Calculated with PBEsol in ABINIT 10.8.3, the minimum direct gap, electron affinity and ionisation energy of 11 films with (110) faces are collected in the table below. The crystal structures had been relaxed with PBE before these calculations.

```
crystal         crystal structure                     film  minimum direct gap (eV)  electron affinity (eV)  ionisation energy (eV)
GaP(110)              zinc blende                    7.8 Å                     1.77                     4.2                    5.39
HgTe(110)                       –   7 Å, Te at the surface                     0.69                     4.3                    5.00
BP(110)               zinc blende                    9.6 Å                     1.45                     5.2                    5.59
AlP(110)              zinc blende                   17.5 Å                     1.49                     4.6                    5.70
Rb2KCl3(110)                    –   8 Å, Rb at the surface                     4.14                     1.2                    5.32
Hg3TeS2(110)                    –    7 Å, S at the surface                     0.32                     5.3                    5.64
SiS2(110)                       –   14 Å, S at the surface                     2.47                     4.3                    6.78
Si7Te2S12(110)                  –  14 Å, Te at the surface                     1.67                     4.2                    5.80
KNa2Cl3(110)                    –   8 Å, Na at the surface                     3.41                     2.6                    6.05
Hg3TeSe2(110)                   –   7 Å, Se at the surface                     0.47                     5.0                    5.43
KCl(110)                        –    8 Å, K at the surface                     4.13                     1.4                    5.54
```

The minimum direct gap and the electron affinity tend to move in opposite directions: crystals with a larger minimum direct gap mostly show a smaller electron affinity. With a minimum direct gap of 2.47 eV, SiS2(110) exceeds Si7Te2S12(110) (1.67 eV) in this respect, yet the electron affinity of SiS2(110), 4.3 eV, is larger than that of Si7Te2S12(110), 4.2 eV.

Of the entries, 3 contain potassium, and their mean minimum direct gap is 3.89 eV, compared with 1.29 eV for the remaining crystals. Among these crystals, Rb2KCl3(110) has the largest minimum direct gap, at 4.14 eV, while Hg3TeS2(110) has the smallest, at 0.32 eV.